# Calculated mean nearest-neighbour distance and surface energy of films that contain titanium

For 10 films that contain titanium, the mean nearest-neighbour distance and surface energy were calculated with SevenNet-l3i5 in SevenNet 0.13.0 and are given in the table.

```
crystal         crystal structure   film  mean nearest-neighbour distance (Å)  surface energy (J/m²)
TiW6(110)                    C2/m  4.3 Å                                 2.60                  4.149
Ti3CN2(100)                  C2/m  4.5 Å                                 2.05                  3.185
TiW(100)                     Cmmm  7.8 Å                                 2.65                  2.823
HfTiCN(11-20)                 R3m  6.3 Å                                 2.03                  2.658
Zr2TiN3(10-10)              P-3m1  8.2 Å                                 2.11                  2.169
HfTiSi4(110)                 F222  8.5 Å                                 2.52                  2.021
TiIrO4(010)                P2_1/c  6.9 Å                                 1.91                  1.272
TiO2(001)                    Pnma  4.5 Å                                 1.88                  0.775
HfTiO4(100)                 I-4m2  3.9 Å                                 1.91                  0.612
TiNbO4(010)                  Cmmm  6.8 Å                                 1.91                  0.535
```

Surface energy ranges from 0.535 J/m² for TiNbO4(010) to 4.149 J/m² for TiW6(110). On the whole, sorting by mean nearest-neighbour distance also sorts by surface energy, with some departures.

HfTiSi4(110) and Ti3CN2(100) do not fit. The mean nearest-neighbour distance is larger for HfTiSi4(110) (2.52 Å against 2.05 Å), while the surface energy of HfTiSi4(110) is lower (2.021 J/m² against 3.185 J/m²). The trend fails for TiNbO4(010) and TiO2(001) as well: although TiNbO4(010) has the larger mean nearest-neighbour distance of the two (1.91 Å, compared with 1.88 Å for TiO2(001)), its surface energy of 0.535 J/m² is lower than the 0.775 J/m² of TiO2(001).